# Results for point defects in crystals that contain tin: density of states near the Fermi level and defect formation energy

For 16 point defects in crystals that contain tin, the density of states near the Fermi level and defect formation energy were calculated with PBE+D3(BJ) in the unnamed code. The values are collected in the following table.

```
crystal,crystal structure,defect,DOS within 0.4 eV of the Fermi level (states/eV per atom),defect formation energy (eV)
TiSnTe4,P2/m,"Ti-on-Sn antisite, cell of 24 atoms",0.56,-1.4
NbSn2Se2S4,P3m1,"Sn interstitial, cell of 37 atoms",0.36,0.8
ZrTi2SnTe8,P2/m,"Ti-on-Te antisite (next to 2 Ti and 1 Zr), cell of 24 atoms",0.61,1.9
TaSnSe2S2,Pm,"S-on-Se antisite (next to 2 Sn and 1 Ta), cell of 24 atoms",0.32,-0.4
TaSn2S6,P-3m1,"Sn-on-S antisite (site 1 of 3), cell of 36 atoms",0.28,1.9
TaSnSe4,P2/m,"Ta vacancy, cell of 23 atoms",0.38,3.7
PtSnTe4,P2/m,"Te vacancy (next to 2 Pt and 1 Sn), cell of 23 atoms",0.42,1.4
SnO,P4/nmm,"Sn vacancy, +1.2% biaxial strain in the (001) plane, cell of 31 atoms",0.13,2.2
Pt2SnSe6,R-3,"Sn-on-Se antisite, cell of 36 atoms",0.24,0.5
Hf3Sn3Te4Se2S6,P3,"S-on-Se antisite (next to 3 Hf), cell of 36 atoms",0.19,-0.5
SiGe2SnSe4S4,Pm,"Sn-on-S antisite (next to 2 Ge and 1 Si), cell of 24 atoms",0.24,0.3
HfNbSnS6,P3m1,"Hf vacancy, cell of 35 atoms",0.49,8.9
Sn2TeSeS2,P3m1,"Se vacancy (site 2 of 2), cell of 35 atoms",0.28,1.3
TaSnS4,P2/m,"Ta-on-Sn antisite, cell of 24 atoms",0.30,-1.7
CuSn3O4,Pmm2,"Cu vacancy, cell of 31 atoms",0.25,0.4
HfNb2SnS8,P3m1,"S vacancy (site 8 of 8), cell of 47 atoms",0.34,1.7
```

The highest defect formation energy in the table belongs to the Hf vacancy in HfNbSnS6 (8.9 eV), the lowest to the Ta-on-Sn antisite in TaSnS4 (-1.7 eV). Within this set, the density of states near the Fermi level does not follow the defect formation energy in any clear way.

Defect energies here refer to neutral defects and to atoms exchanged with the pure elements.